**Films with (11-20) faces that contain sulfur, mean nearest-neighbour distance and surface energy**

Listed below are mean nearest-neighbour distance and surface energy of 16 films with (11-20) faces that contain sulfur. All values were calculated with PBE using Quantum ESPRESSO.

```json
[
  {"crystal": "Cd5Te4S(11-20)", "crystal structure": "R3m", "film": "9.2 Å", "mean nearest-neighbour distance (Å)": 2.73, "surface energy (J/m²)": 0.17},
  {"crystal": "NaBiSeS(11-20)", "crystal structure": "R3m", "film": "8.3 Å", "mean nearest-neighbour distance (Å)": 2.67, "surface energy (J/m²)": 0.34},
  {"crystal": "Pb2SeS(11-20)", "crystal structure": "R-3m", "film": "6.5 Å", "mean nearest-neighbour distance (Å)": 2.94, "surface energy (J/m²)": 0.52},
  {"crystal": "Ba2ScTaS6(11-20)", "crystal structure": "R-3", "film": "3.5 Å", "mean nearest-neighbour distance (Å)": 2.51, "surface energy (J/m²)": 0.74},
  {"crystal": "Pb3Se2S(11-20)", "crystal structure": "P-3m1", "film": "8.7 Å", "mean nearest-neighbour distance (Å)": 2.82, "surface energy (J/m²)": 0.25},
  {"crystal": "SnPb4Se3S2(11-20)", "crystal structure": "R-3m", "film": "6.5 Å", "mean nearest-neighbour distance (Å)": 2.77, "surface energy (J/m²)": 0.46},
  {"crystal": "Hg5Te2Se2S(11-20)", "crystal structure": "R3m", "film": "4.5 Å", "mean nearest-neighbour distance (Å)": 2.63, "surface energy (J/m²)": 0.06},
  {"crystal": "Pb5SeS4(11-20)", "crystal structure": "R-3m", "film": "6.4 Å", "mean nearest-neighbour distance (Å)": 2.75, "surface energy (J/m²)": 0.51},
  {"crystal": "LaBiS3(11-20)", "crystal structure": "P3m1", "film": "9.2 Å", "mean nearest-neighbour distance (Å)": 2.66, "surface energy (J/m²)": 0.23},
  {"crystal": "Ni2SeS(11-20)", "crystal structure": "P-6m2", "film": "5.4 Å", "mean nearest-neighbour distance (Å)": 2.29, "surface energy (J/m²)": 0.44},
  {"crystal": "Zn2SeS(11-20)", "crystal structure": "P3m1", "film": "5.9 Å", "mean nearest-neighbour distance (Å)": 2.33, "surface energy (J/m²)": 0.32},
  {"crystal": "CdS(11-20)", "crystal structure": "wurtzite", "film": "6.3 Å", "mean nearest-neighbour distance (Å)": 2.51, "surface energy (J/m²)": 0.34},
  {"crystal": "CdPbSeS(11-20)", "crystal structure": "P3m1", "film": "6.1 Å", "mean nearest-neighbour distance (Å)": 2.63, "surface energy (J/m²)": 0.28},
  {"crystal": "MgZn4S5(11-20)", "crystal structure": "R3m", "film": "3.9 Å", "mean nearest-neighbour distance (Å)": 2.28, "surface energy (J/m²)": 0.33},
  {"crystal": "Zn5Se2S3(11-20)", "crystal structure": "R3m", "film": "5.9 Å", "mean nearest-neighbour distance (Å)": 2.33, "surface energy (J/m²)": 0.37},
  {"crystal": "Sn5Se3S2(11-20)", "crystal structure": "R-3m", "film": "8.4 Å", "mean nearest-neighbour distance (Å)": 2.73, "surface energy (J/m²)": 0.16}
]
```

In these data, mean nearest-neighbour distance does not follow surface energy in any clear way.